The table lists the minimum optical phonon frequency and elastic constant C12 of 9 crystals of space group P4/mmm that contain silver, calculated with PBEsol in GPAW 26.7.0. Values of the mean atomic mass follow from the composition and were not obtained from the calculations.

```
crystal  min. optical phonon at Γ (cm⁻¹)  C12 (GPa)  mean atomic mass (u)
RbAgCl2                             -103         32                    66
KAgCl2                               -49         35                    54
LiLaAg2                              -41         20                    90
NaAgCl2                               49         40                    50
Al3Ag                                 76         58                    47
Al2CoAg                               92         83                    55
AgRh3                                104        110                   104
AgRu3                                113        129                   103
AgMo                                 130         97                   102
```

Of all crystals in the table, AgMo has the highest minimum optical phonon frequency, at 130 cm⁻¹. RbAgCl2 has the lowest, at -103 cm⁻¹. Crystals with a higher elastic constant C12 mostly also have a higher minimum optical phonon frequency. RbAgCl2 has a higher elastic constant C12 than LiLaAg2 (32 GPa against 20 GPa), but its minimum optical phonon frequency is lower (-103 cm⁻¹ against -41 cm⁻¹). The table reports imaginary phonon frequencies as negative values. Any such value means that the structure is unstable in its present form.